### The electron affinity, ionisation energy and band gap of films with (10-10) faces

We calculated the electron affinity, ionisation energy and band gap of 10 films with (10-10) faces. The calculations used HSE06@PBE and were run in GPAW 26.7.0. The crystal structures were relaxed beforehand with another method, PBEsol.

```
crystal            crystal structure    film  electron affinity (eV)  ionisation energy (eV)  band gap (eV)
Li2HfF6(10-10)                 P-31m   8.6 Å                     0.9                  10.593          9.687
BeO(10-10)                  wurtzite  11.7 Å                     1.1                   8.402          7.326
AgCl(10-10)                 wurtzite  10.9 Å                     4.7                   7.500          2.777
AlInO3(10-10)               P6_3/mmc  11.3 Å                     3.9                   6.819          2.908
LiAgCl2(10-10)                  R-3m   4.3 Å                     3.4                   6.337          2.966
ZnSe(10-10)                 wurtzite  10.3 Å                     3.6                   6.317          2.725
AlGa3In2N6(10-10)               P31m  14.8 Å                     3.9                   6.271          2.397
GaSb(10-10)                 wurtzite  11.2 Å                     3.8                   4.706          0.907
Ca2HN(10-10)                   P-3m1   6.0 Å                     1.3                   4.254          2.954
BaSr2O3(10-10)                 P-3m1  12.8 Å                     1.9                   3.723          1.825
```

Crystals with a larger band gap mostly have a higher ionisation energy as well. Ca2HN(10-10) and ZnSe(10-10) break the tendency. With 2.954 eV, Ca2HN(10-10) has a larger band gap than ZnSe(10-10), which has 2.725 eV. Yet the ionisation energy of Ca2HN(10-10), 4.254 eV, is lower than that of ZnSe(10-10), 6.317 eV. Li2HfF6(10-10) has the largest band gap in the table, 9.687 eV. GaSb(10-10) has the smallest, 0.907 eV.